# Crystals that contain carbon: mean nearest-neighbour distance and formation energy

Below are the mean nearest-neighbour distance and formation energy for 21 crystals that contain carbon, calculated with PBEsol as implemented in the unnamed code. The mean atomic mass does not depend on the calculations at all, as it is fixed by the formula.

```
crystal,structure,mean atomic mass (u),mean nearest-neighbour distance (Å),formation energy (eV/atom)
MnCO3,R-3c,23,1.468,-1.4436
Al4C3,R-3m,21,1.965,-0.1086
Si3C,Cm,24,1.981,0.3403
Si4Ge3Sn4C5,Pm,54,2.075,0.4787
Zr2Al4C5,R-3m,32,2.086,-0.4092
Ti3C2,R-3m,34,2.087,-0.8092
ReC2,P6_3/mmc,70,2.107,1.3277
NbW2CN2,C2,83,2.183,-0.6367
Si13C,R3,27,2.189,0.0487
ZrTi2C3,P-3m1,37,2.197,-0.8732
TaNbC2,P4/nmm,74,2.212,-0.6645
ZrNbC2,P4/nmm,52,2.231,-0.7735
Hf3C2,R-3m,112,2.246,-0.8399
Ti3Nb3Al2C4,P-3m1,44,2.248,-0.7667
Sc2CO,R-3m,29,2.255,-1.9924
Hf8C5,R-3m,114,2.257,-0.8221
Al2Os6C,P4/mmm,134,2.307,0.2672
HfTiAsC,P3m1,78,2.314,-0.7879
HfTaSiC,R3m,100,2.330,-0.5998
Ta2AlC,P6_3/mmc,100,2.333,-0.5850
Hf2PC,R-3m,100,2.393,-1.1360
```

Looking at the mean nearest-neighbour distance, the extremes are Hf2PC at 2.393 Å and MnCO3 at 1.468 Å. Crystals with a higher mean atomic mass tend to have a larger mean nearest-neighbour distance as well, though the trend is not strict.

One pair that goes against the trend is ReC2 and Sc2CO. The mean atomic mass is 70 u for ReC2 and 29 u for Sc2CO, while the mean nearest-neighbour distance is 2.107 Å and 2.255 Å, so the mean nearest-neighbour distance of ReC2 is smaller despite its higher mean atomic mass. NbW2CN2 versus Ti3Nb3Al2C4 breaks the pattern too. Although NbW2CN2 is the one with the higher mean atomic mass (83 u, where Ti3Nb3Al2C4 has 44 u), its mean nearest-neighbour distance is smaller, with 2.183 Å for NbW2CN2 compared with 2.248 Å for Ti3Nb3Al2C4. As with any calculation of this kind, it remains open whether all of these crystals can be made, and some of them exist only on paper.